## Calculated elastic constant C13, shear modulus and minimum optical phonon frequency of crystals that contain tantalum

These are my SevenNet-l3i5+D3(BJ) results from SevenNet 0.13.0 for 14 crystals that contain tantalum, listing the elastic constant C13, shear modulus and minimum optical phonon frequency of each.

| crystal | structure | C13 (GPa) | shear modulus (GPa) | min. optical phonon at Γ (cm⁻¹) |
|---|---|---|---|---|
| NaLiTa2O6 | P4/mmm | 73 | 101.9 | -193 |
| Na2TaNbO6 | R3 | 76 | 54.3 | 67 |
| ScTaO4 | I-4m2 | 128 | 49.2 | 113 |
| K4TaSbO6 | P3 | 6 | 17.2 | 68 |
| LiTaNbAgO6 | R3 | 38 | 23.9 | 80 |
| Li2TaNbO6 | R-3 | 103 | 82.4 | -81 |
| Li2TaNbO6 | P4mm | 86 | 59.5 | 52 |
| Li2TaOF5 | P3_1 | 36 | 36.4 | 61 |
| LaTaPb2O6 | R-3 | 67 | 34.8 | 49 |
| Sr3TaAl3Si2O14 | P321 | 76 | 51.7 | 80 |
| RbNaTa2O6 | P4/mmm | 73 | 104.5 | -54 |
| Sr2ScTaO6 | P4/mmm | 73 | 88.3 | -52 |
| KLiTaNbO6 | R3 | 22 | 33.4 | 124 |
| TaAlPb2O6 | P4/mmm | 116 | 99.7 | 45 |

Crystals with a higher shear modulus mostly have a lower minimum optical phonon frequency, though not in every case. One case that doesn't fit is Na2TaNbO6 compared with LaTaPb2O6. The shear modulus of Na2TaNbO6 is 54.3 GPa and that of LaTaPb2O6 is 34.8 GPa, but the minimum optical phonon frequency of Na2TaNbO6 (67 cm⁻¹) is higher than the 49 cm⁻¹ of LaTaPb2O6. The mean shear modulus is 86.9 GPa among the 3 crystals that contain sodium, against 52.4 GPa among those that don't.

I should point out the negative entries in the table. They are imaginary phonon frequencies, and they show that the structure is not stable in this form.